Data on minimum optical phonon frequency and lattice parameter a for crystals with the wurtzite structure

This table contains calculated minimum optical phonon frequency and lattice parameter a for 11 crystals with the wurtzite structure. Method: PET-MAD-S 1.6+D3(BJ). Program: UPET 0.3.1.

```
crystal  min. optical phonon at Γ (cm⁻¹)  a (Å)
SiC                               261.29  3.068
BN                                463.55  2.536
InP                                53.03  4.143
ZnTe                               45.15  4.280
ZnSe                               53.45  3.976
AlN                               248.87  3.096
InSb                               33.20  4.580
HgTe                               20.24  4.607
AlSb                               47.37  4.341
CdSe                               37.44  4.314
CdTe                               28.30  4.598
```

Where the lattice parameter a is larger, the minimum optical phonon frequency is mostly lower. The tendency does not hold in every case. Compare AlSb and ZnTe: the former has the larger lattice parameter a (4.341 Å against 4.280 Å), but its minimum optical phonon frequency is higher (47.37 cm⁻¹ against 45.15 cm⁻¹).